Table of electron affinity, surface energy and minimum direct gap for films with (11-20) faces

The electron affinity, surface energy and minimum direct gap given here for 12 films with (11-20) faces were calculated, with PBEsol as the method and GPAW 26.7.0 as the code.

```
crystal           crystal structure   film  electron affinity (eV)  surface energy (J/m²)  minimum direct gap (eV)
BaAgBi(11-20)              P6_3/mmc  4.9 Å                    2.88                   0.64                     0.80
AlGa2P3(11-20)                 P3m1  3.9 Å                    3.70                   0.78                     2.18
Cs2PtC2(11-20)                P-3m1  8.4 Å                    1.56                   0.32                     0.85
Ge2SnSe2S(11-20)               P3m1  4.0 Å                    3.81                   0.24                     1.34
CaCdAsBr(11-20)               P-6m2  4.8 Å                    2.85                   0.13                     1.97
MgSnAs2(11-20)                  R3m  8.6 Å                    4.54                   0.53                     0.59
Al2CuSiN4(11-20)              P-6m2  6.3 Å                    4.76                   1.83                     0.48
LaAgF4(11-20)                  R-3m  6.2 Å                    2.85                   0.46                     2.75
Si2GeC(11-20)                  P3m1  3.5 Å                    4.47                   0.79                     0.26
NaInS2(11-20)                  R-3m  7.6 Å                    3.43                   0.48                     2.27
SiPbC2(11-20)                  P3m1  5.1 Å                    4.38                   1.23                     0.26
InBAs2(11-20)                   R3m  3.8 Å                    4.20                   0.24                     1.17
```

- At the top of the range in electron affinity sits Al2CuSiN4(11-20) with 4.76 eV, and at the bottom Cs2PtC2(11-20) with 1.56 eV.
- As a rule, the electron affinity tends to be smaller where the minimum direct gap is larger.
- An example that does not fit is AlGa2P3(11-20), whose minimum direct gap (2.18 eV) is larger than that of Cs2PtC2(11-20) (0.85 eV), although its electron affinity (3.70 eV) is larger than that of Cs2PtC2(11-20) (1.56 eV).
- The tendency also fails for Ge2SnSe2S(11-20) and BaAgBi(11-20). Although the minimum direct gap of Ge2SnSe2S(11-20) (1.34 eV) is larger than that of BaAgBi(11-20) (0.80 eV), the electron affinity of Ge2SnSe2S(11-20) (3.81 eV) is larger than that of BaAgBi(11-20) (2.88 eV).
- The mean electron affinity is 4.54 eV among the 3 crystals that contain silicon and 3.31 eV among all others.